# Crystals that contain aluminium compared by band gaps

The table lists the band gaps of 9 crystals that contain aluminium, calculated with PBE in GPAW. The crystal structures had been relaxed with LDA before these calculations. Values of the mean atomic mass follow from the composition and were not obtained from the calculations.

```
crystal               mean atomic mass (u)  band gap (eV)
Al2S3 (R-3)                          30.03            2.3
Al2Ga2In4Sb5As3 (Pm)                 92.89            0.0
TiTaAl4 (P2/m)                       56.12            0.0
Sc2AlIn3N6 (C2/m)                    45.45            2.2
Al4AsP3 (Amm2)                       34.47            1.3
AlIn5Sb5As (Cm)                     107.07            0.0
Al2GaInS6 (R3)                       43.09            1.9
Sc2AlGa3N6 (C2/m)                    34.18            2.1
AlFe2Mo (Heusler)                    58.66            0.0
```

Separating the 3 crystals that contain arsenic from the others gives mean band gaps of 0.4 eV and 1.4 eV, respectively. Crystals with a higher mean atomic mass mostly have a smaller band gap. This does not hold for Sc2AlIn3N6 and Al4AsP3: Sc2AlIn3N6 has the higher mean atomic mass of the two, 45.45 u compared with 34.47 u, while its band gap of 2.2 eV is larger than the 1.3 eV of Al4AsP3.